Here we compare 18 crystals of space group I4/m. We calculate their minimum optical phonon frequency, mean nearest-neighbour distance, formation energy and maximum zone-centre phonon frequency without LO shift with SevenNet-l3i5, using SevenNet.

| crystal | min. optical phonon at Γ (cm⁻¹) | mean nearest-neighbour distance (Å) | formation energy (eV/atom) | max. phonon at Γ, no LO shift (cm⁻¹) |
|---|---|---|---|---|
| Ca2ZrHfO6 | -169.4 | 2.159 | -3.2620 | 815 |
| Ca2ZrNbO6 | -152.0 | 2.144 | -2.9221 | 726 |
| TaPb2BiO6 | -119.0 | 2.170 | -1.7188 | 727 |
| Ca2TiRuO6 | -117.7 | 2.057 | -2.4480 | 770 |
| Sr2HfPbO6 | -104.0 | 2.195 | -2.5450 | 729 |
| V4CrN5 | -88.9 | 1.970 | -0.9295 | 687 |
| Sn5TeS4 | -86.0 | 2.883 | -0.3640 | 178 |
| HfSnPb2O6 | -73.7 | 2.205 | -1.9861 | 736 |
| Nb4VN5 | -68.0 | 2.123 | -0.9285 | 559 |
| Sr2ScNbO6 | -67.4 | 2.149 | -3.0844 | 786 |
| CsRb2ScF6 | -50.1 | 2.301 | -3.3235 | 472 |
| Sr2HfTiO6 | -42.6 | 2.125 | -3.2583 | 797 |
| Ba2HfPbO6 | 14.5 | 2.253 | -2.5450 | 712 |
| Ta4VN5 | 63.2 | 2.124 | -0.9804 | 592 |
| Zr5Se4 | 76.0 | 2.773 | -1.1809 | 206 |
| Ru4W | 87.1 | 2.719 | 0.0202 | 172 |
| Pd4W | 116.9 | 2.718 | -0.1097 | 192 |
| CrNi4 | 193.1 | 2.474 | -0.0836 | 272 |

The formation energy is highest for Ru4W and lowest for CsRb2ScF6: 0.0202 eV/atom against -3.3235 eV/atom. The maximum zone-centre phonon frequency without LO shift and the formation energy mostly move in opposite directions in this table. The tendency fails for HfSnPb2O6 against CsRb2ScF6: the maximum zone-centre phonon frequency without LO shift of HfSnPb2O6 is higher (736 cm⁻¹ versus 472 cm⁻¹), and still its formation energy is higher (-1.9861 eV/atom versus -3.3235 eV/atom). If we take the 9 crystals that contain oxygen, their formation energy averages -2.6411 eV/atom. The rest average -0.8755 eV/atom. In this table, a negative frequency marks an imaginary mode. An imaginary mode tells us that the structure is not stable in this form.